For 14 films that contain cobalt I calculated the mean nearest-neighbour distance and surface energy with PET-OMat-S in UPET. The results are in the table that follows.

```
crystal,crystal structure,film,mean nearest-neighbour distance (Å),surface energy (J/m²)
Fe2Co4Ni(100),C2/m,14.9 Å,2.454,2.6
Ga3Co(100),P4_2/mnm,9.3 Å,2.398,1.4
FeCoB(010),Ima2,10.1 Å,2.039,3.2
Al2CoRh(110),P4/mmm,4.2 Å,2.471,2.0
Fe2Co(001),Fmmm,11.9 Å,2.433,2.5
MnFe2Co(110),P4/mmm,3.9 Å,2.390,2.4
AlCo(11-20),R-3m,8.0 Å,2.441,1.9
CoSbS(001),P2_13,5.8 Å,2.288,0.7
Fe3Co(010),Cmmm,8.1 Å,2.430,2.4
Co3NiSi2(010),P2_1/m,7.3 Å,2.294,2.3
CoNi6(100),C2/m,5.0 Å,2.412,2.3
Ta2Co(101),I4/mcm,3.9 Å,2.384,2.7
Co2NiMo2(110),I4/mmm,3.7 Å,2.385,2.4
FeCo(010),P2_1/m,12.0 Å,2.403,2.3
```

No crystal in the table exceeds Al2CoRh(110) in mean nearest-neighbour distance (2.471 Å), and none falls below FeCoB(010) (2.039 Å). Comparing surface energy with mean nearest-neighbour distance across these crystals gives no recognisable trend. CoSbS(001) and Co3NiSi2(010) differ little in mean nearest-neighbour distance (2.288 Å versus 2.294 Å) and clearly in surface energy (0.7 J/m² versus 2.3 J/m²).